Calculated band gap, density and volume per atom for crystals of two elements

For 8 crystals of two elements we have calculated the band gap, density and volume per atom with vdW-DF-cx, using SIESTA 5.4.2, and the results are collected in the following table.

<table>
<tr><th>crystal</th><th>structure</th><th>band gap (eV)</th><th>density (g/cm³)</th><th>volume per atom (Å³)</th></tr>
<tr><td>CaF2</td><td>fluorite</td><td>7.4</td><td>3.2</td><td>13.58</td></tr>
<tr><td>LiCl</td><td>rock salt</td><td>6.6</td><td>2.1</td><td>16.87</td></tr>
<tr><td>KF</td><td>rock salt</td><td>6.4</td><td>2.5</td><td>19.07</td></tr>
<tr><td>CdS</td><td>wurtzite</td><td>1.3</td><td>4.8</td><td>25.12</td></tr>
<tr><td>KCl</td><td>rock salt</td><td>5.3</td><td>2.0</td><td>31.15</td></tr>
<tr><td>CsH</td><td>rock salt</td><td>2.6</td><td>3.4</td><td>32.40</td></tr>
<tr><td>K2Se</td><td>antifluorite</td><td>2.2</td><td>2.3</td><td>37.69</td></tr>
<tr><td>KI</td><td>rock salt</td><td>4.1</td><td>3.1</td><td>44.09</td></tr>
</table>

In most cases, a crystal with a larger volume per atom has a smaller band gap, though this should be read as a tendency rather than a strict rule. Looking closely, KI and CdS do not fit the pattern. The volume per atom is 44.09 Å³ for KI and 25.12 Å³ for CdS, while the band gap is 4.1 eV for KI and 1.3 eV for CdS, so the band gap of KI is larger. Splitting the table into the 4 crystals that contain potassium and those that do not, we find mean values of the volume per atom of 33.00 Å³ and 21.99 Å³ respectively.